Below you'll find 9 crystals of space group Cmcm that contain silicon with their Debye temperature, shear modulus and density. These are calculated values. The method was PET-OMAD-S, run in UPET.

\begin{tabular}{lrrr}
\hline
crystal & elastic Debye temperature (K) & shear modulus (GPa) & density (g/cm³) \\
\hline
Pt6Si2Ge & 260.13 & 57.5 & 15.32 \\
HfSi2 & 436.09 & 90.5 & 8.16 \\
NbSi & 472.48 & 82.1 & 6.63 \\
ZrSi & 498.62 & 87.6 & 5.73 \\
Ag2SiO3 & 304.17 & 27.7 & 5.69 \\
YSi & 433.46 & 60.9 & 4.61 \\
TiSi & 606.09 & 86.9 & 4.34 \\
TiSi2 & 669.41 & 99.3 & 4.14 \\
CaSi & 471.66 & 41.0 & 2.46 \\
\hline
\end{tabular}

Crystals with a higher shear modulus mostly have a higher Debye temperature as well. It is a tendency, not a strict rule. Compare HfSi2 with NbSi. HfSi2 has the higher shear modulus of the two, 90.5 GPa against 82.1 GPa. Its Debye temperature is still lower, 436.09 K against 472.48 K. The highest Debye temperature belongs to TiSi2, with 669.41 K. The lowest belongs to Pt6Si2Ge, with 260.13 K.